## Tungsten-doped crystals: change in volume per atom, distance to the site's neighbours and maximum gap near the Fermi level

Here we compare 12 tungsten-doped crystals. For each one the table gives the change in volume per atom, distance to the site's neighbours and maximum gap near the Fermi level. The values come from PBEsol calculations in VASP 6.6.1.

```
crystal    crystal structure                     defect  change in volume (%)  mean distance to neighbours (Å)  max. gap near the Fermi level (eV)
VGaC2                    R3m  W-doped, cell of 28 atoms                  1.14                             1.97                                 0.5
Re2MoSe4                  P1  W-doped, cell of 28 atoms                 −0.09                             2.62                                 0.9
TaAlO4                  Cmmm  W-doped, cell of 24 atoms                 −0.86                             1.96                                 1.0
Ba3Mn2O8                R-3m  W-doped, cell of 26 atoms                  3.11                             1.79                                 1.4
KNbO3                    R3m  W-doped, cell of 35 atoms                 −1.86                             1.94                                 1.5
LiV2O5                  Pnma  W-doped, cell of 32 atoms                  0.41                             1.82                                 1.9
ScTa2AlO8               Imm2  W-doped, cell of 36 atoms                 −0.37                             1.98                                 1.9
AlInO3                   R3c  W-doped, cell of 40 atoms                  0.16                             2.10                                 2.5
NaLiTa2O6                 R3  W-doped, cell of 40 atoms                 −0.04                             1.94                                 2.5
Li2TaPO6                  R3  W-doped, cell of 40 atoms                  4.22                             1.91                                 2.8
LiTaO3                   R3c  W-doped, cell of 40 atoms                 −0.06                             1.95                                 2.9
LiIO3                   P6_3  W-doped, cell of 30 atoms                 −4.28                             1.81                                 2.9
```

W-doped Li2TaPO6 has the largest change in volume per atom in the table, at 4.22 %. W-doped LiIO3 has the smallest, at −4.28 %. The change in volume per atom neither rises nor falls in any clear way with the distance to the site's neighbours here. A similar distance to the site's neighbours does not mean a similar change in volume per atom. W-doped Ba3Mn2O8 has 1.79 Å and W-doped LiIO3 has 1.81 Å, but the change in volume per atom is 3.11 % for W-doped Ba3Mn2O8 and −4.28 % for W-doped LiIO3.